Calculated values of band gap, ionisation energy and surface energy are reported here for 8 films that contain phosphorus. They were obtained with Quantum ESPRESSO at the PBEsol level.

\begin{tabular}{lrrrrr}
\hline
crystal & crystal structure & film & band gap (eV) & ionisation energy (eV) & surface energy (J/m²) \\
\hline
AlGa2In2P5(11-20) & R3m & 6.0 Å & 0.5 & 5.399 & 0.8 \\
AlGa2As2P(100) & I-4m2 & 7.9 Å & 1.0 & 5.201 & 0.8 \\
Ga5As3P2(100) & Imm2 & 3.9 Å & 1.6 & 5.353 & 0.6 \\
AlGa4As4P(100) & I-4m2 & 4.0 Å & 1.5 & 5.346 & 0.6 \\
ZnGaPS(11-20) & R3m & 3.8 Å & 2.5 & 5.855 & 0.6 \\
CdGeAsP(11-20) & R3m & 8.2 Å & 0.4 & 5.083 & 0.5 \\
In5Sb3AsP(11-20) & R3m & 4.5 Å & 1.3 & 4.977 & 0.4 \\
BaP2C(10-10) & R-3m & 4.5 Å & 1.2 & 4.354 & 0.2 \\
\hline
\end{tabular}

Across the table, the ionisation energy is highest for ZnGaPS(11-20) (5.855 eV) and lowest for BaP2C(10-10) (4.354 eV). There is a broad tendency for the surface energy to increase with the ionisation energy: entries with a higher ionisation energy mostly show a higher surface energy. ZnGaPS(11-20) and AlGa2As2P(100) depart from this trend: ZnGaPS(11-20) has the higher ionisation energy (5.855 eV against 5.201 eV), yet its surface energy is lower (0.6 J/m² against 0.8 J/m²). Averaged over the 5 crystals that contain gallium, the ionisation energy is 5.431 eV. For the other crystals the average is 4.805 eV.